### Table of crystals that contain chlorine with their formation energy and band gap

Calculations with PBE+D3(BJ), run in SIESTA 5.4.2, provide the formation energy and band gap of the 10 crystals that contain chlorine in the table below. The formula alone fixes the mean atomic mass, so this column does not depend on the calculations.

```
crystal            formation energy (eV/atom)  band gap (eV)  mean atomic mass (u)
Rb3BrCl2 (P-6m2)                        -2.18          4.423                 67.87
K3BrCl2 (P-6m2)                         -2.16          4.534                 44.68
Cs2CdCl4 (I4/mmm)                       -1.97          3.272                 74.29
MgCdCl4 (C2/m)                          -1.70          3.978                 46.42
NaSr2ClO6 (Fm-3m)                       -1.58          0.897                 32.97
LiGaCl4 (C2/m)                          -1.51          3.046                 36.41
CsSnI2Cl (Pmmm)                         -1.48          1.753                108.17
KPb2PCl2 (P-6m2)                        -1.08          0.348                 92.56
Mg2SbCl (R3m)                           -0.72          0.646                 51.45
MgZnAsCl (P3m1)                         -0.65          0.000                 50.01
```

Crystals with a higher formation energy mostly have a smaller band gap. The tendency does not hold for K3BrCl2 and Rb3BrCl2. Although K3BrCl2 has a higher formation energy (-2.16 eV/atom against -2.18 eV/atom), its band gap is larger than that of Rb3BrCl2 (4.534 eV against 4.423 eV). The smallest band gap belongs to MgZnAsCl (0.000 eV), the largest band gap to K3BrCl2 (4.534 eV).